## Calculated density and volume per atom of crystals of space group P4/mmm

Using GPAW with PBEsol+D3(BJ), the density and volume per atom were computed for 10 crystals of space group P4/mmm. The table below summarises the results. No calculation was needed for the mean atomic mass, which was derived from the formula of each crystal.

```
crystal  mean atomic mass (u)  density (g/cm³)  volume per atom (Å³)
MgSi                     26.2             2.69                  16.2
CuCl2                    44.8             3.14                  23.7
Al2Cu                    39.2             4.23                  15.4
Al3Cu                    36.1             4.23                  14.2
FeSi2                    37.3             5.15                  12.0
ZrTiN2                   41.8             6.67                  10.4
NbRu                     97.0            10.75                  15.0
Ta2CN                    97.0            15.34                  10.5
TaRu                    141.0            15.50                  15.1
CuAu                    130.3            15.56                  13.9
```

The table showed a tendency for the mean atomic mass to be higher in crystals where the density was higher. This tendency did not hold for FeSi2 and CuCl2. Although FeSi2 had the higher density (5.15 g/cm³ against 3.14 g/cm³), its mean atomic mass of 37.3 u was lower than the 44.8 u of CuCl2. CuCl2 was the less dense of the two even though its atoms were heavier than those of FeSi2. The reason was that they took up more room, with a volume per atom of 23.7 Å³ against 12.0 Å³. No crystal in the table exceeded CuAu in density (15.56 g/cm³), and none fell below MgSi (2.69 g/cm³).